Using CP2K 2026.2 at the LDA level, the lattice parameter a and formation energy were computed for 19 crystals of space group P-6m2 that contain nitrogen, and the table below reports them. Unlike the other columns, the mean atomic mass comes from the formula of each crystal rather than from the calculations.

| crystal | a (Å) | mean atomic mass (u) | formation energy (eV/atom) |
|---|---|---|---|
| B3PN2 | 2.77 | 15 | -0.25 |
| In2B2AsN3 | 3.48 | 46 | 0.48 |
| InB3P2N2 | 3.20 | 30 | 0.48 |
| MnBN2 | 2.79 | 23 | -0.28 |
| In2BrN | 3.57 | 81 | -0.19 |
| AlB3N4 | 2.67 | 14 | -0.92 |
| Mg2MoN2F | 2.96 | 32 | -1.33 |
| AlB2PN2 | 2.96 | 18 | -0.33 |
| Zr4AlInN2 | 3.22 | 67 | -1.39 |
| Mo2PN | 2.98 | 59 | -0.63 |
| InB3N4 | 2.94 | 25 | 0.60 |
| Mg2MoN2Cl | 3.03 | 35 | -0.84 |
| ZrTiN2 | 3.02 | 42 | -2.13 |
| Mg2MoBrN2 | 3.04 | 42 | -0.69 |
| ZnSnN2 | 3.39 | 53 | 0.52 |
| AlBN2 | 2.83 | 16 | -0.74 |
| AlInSn4N2 | 3.26 | 81 | 0.25 |
| Ti4AlInN2 | 2.99 | 45 | -1.43 |
| B3AsN2 | 2.85 | 23 | 0.25 |

As a broad tendency, the crystals with a larger lattice parameter a are also the ones with a higher mean atomic mass, though not in every case. One exception is InB3P2N2 compared with Mo2PN. Although the lattice parameter a of InB3P2N2 is larger, at 3.20 Å against 2.98 Å, its mean atomic mass of 30 u is lower than the 59 u of Mo2PN.

The tendency is broken by In2B2AsN3 and Zr4AlInN2 as well, since In2B2AsN3 has the larger lattice parameter a (3.48 Å against 3.22 Å) while its mean atomic mass, 46 u, is lower than the 67 u of Zr4AlInN2. Looking at the lattice parameter a column, In2BrN stands at the top with 3.57 Å, whereas AlB3N4, at 2.67 Å, has the smallest lattice parameter a of the table. The calculations say nothing about whether each of these crystals can be made, and a number of them exist only on paper.